The electronic permittivity and band gap of 6 crystals that contain zinc were calculated with PBEsol in the unnamed plane-wave code, and the results are collected in the following table. The mean atomic mass is simply obtained from the formula of each crystal, not from the calculations.

```
crystal          electronic relative permittivity  band gap (eV)  mean atomic mass (u)
TiZnN2 (P3m1)                               12.26           1.03                  35.3
ZrZnN2 (P3m1)                                8.91           2.06                  46.2
Zn2BeTe3 (Imm2)                              8.51           1.88                  87.1
MgZnTe2 (P-4m2)                              7.17           1.53                  86.2
ZrTiZn2O6 (R3)                               5.68           3.12                  36.6
Mg3ZnF8 (Immm)                               2.16           5.44                  24.2
```

If we order the crystals by band gap, the electronic permittivity mostly decreases along the list, so a larger band gap tends to come with a lower electronic permittivity. ZrZnN2 and MgZnTe2 go against this tendency. ZrZnN2 has the larger band gap (2.06 eV against 1.53 eV), yet its electronic permittivity is higher: 8.91 against 7.17. The band gap ranges from 1.03 eV for TiZnN2 up to 5.44 eV for Mg3ZnF8. We expect the band gaps from PBEsol to be somewhat smaller than measured ones, as is usually the case.